Each row gives one of 13 point defects in crystals that contain molybdenum, with the defect formation energy and density of states near the Fermi level calculated with PBE in VASP 6.6.1.

```
crystal    crystal structure                                                                        defect  defect formation energy (eV)  DOS within 0.4 eV of the Fermi level (states/eV per atom)
Cu2MoSnS6                 R3                             Mo-on-Cu antisite (6-fold site), cell of 30 atoms                          -0.8                                                      0.453
WMo                   P4/mmm  Mo-on-W antisite, +0.75% biaxial strain in the (001) plane, cell of 32 atoms                           0.1                                                      0.558
Al5Mo                   R-3c                  Mo-on-Al antisite (next to 10 Al and 2 Mo), cell of 48 atoms                           0.5                                                      0.305
TaWMoP3                 P3m1                                            W-on-Ta antisite, cell of 24 atoms                           1.0                                                      0.423
W2MoN3                  P3m1                                     W vacancy (site 1 of 4), cell of 47 atoms                           1.2                                                      0.619
TaWMoN3                 P3m1                            N vacancy (next to 3 Ta and 3 W), cell of 23 atoms                           1.8                                                      0.440
AlW3Mo2N6                 Cm                      N vacancy (next to 1 Al, 1 Mo and 4 W), cell of 35 atoms                           1.9                                                      0.344
MoN                   P6_3mc                                              H interstitial, cell of 33 atoms                           2.1                                                      0.400
ZrMoTe8                 P422                                           Te-on-Mo antisite, cell of 40 atoms                           2.2                                                      0.322
NbAlMoC                P-6m2                                                  Nb vacancy, cell of 31 atoms                           3.1                                                      0.487
TaWMo2P4                  Cm                      P vacancy (next to 3 Mo, 1 Ta and 2 W), cell of 23 atoms                           3.2                                                      0.537
NiMoP2              P6_3/mmc                                            P-on-Mo antisite, cell of 32 atoms                           3.6                                                      0.385
NbWMo2                  Cmm2                                                   W vacancy, cell of 35 atoms                           3.8                                                      0.655
```

No clear link between the density of states near the Fermi level and the defect formation energy appears in these data. Of the crystals listed, the W vacancy in NbWMo2 has the highest defect formation energy, at 3.8 eV, and the Mo-on-Cu antisite in Cu2MoSnS6 the lowest, at -0.8 eV. The defects are neutral, and their energies are for atoms exchanged with the pure elements.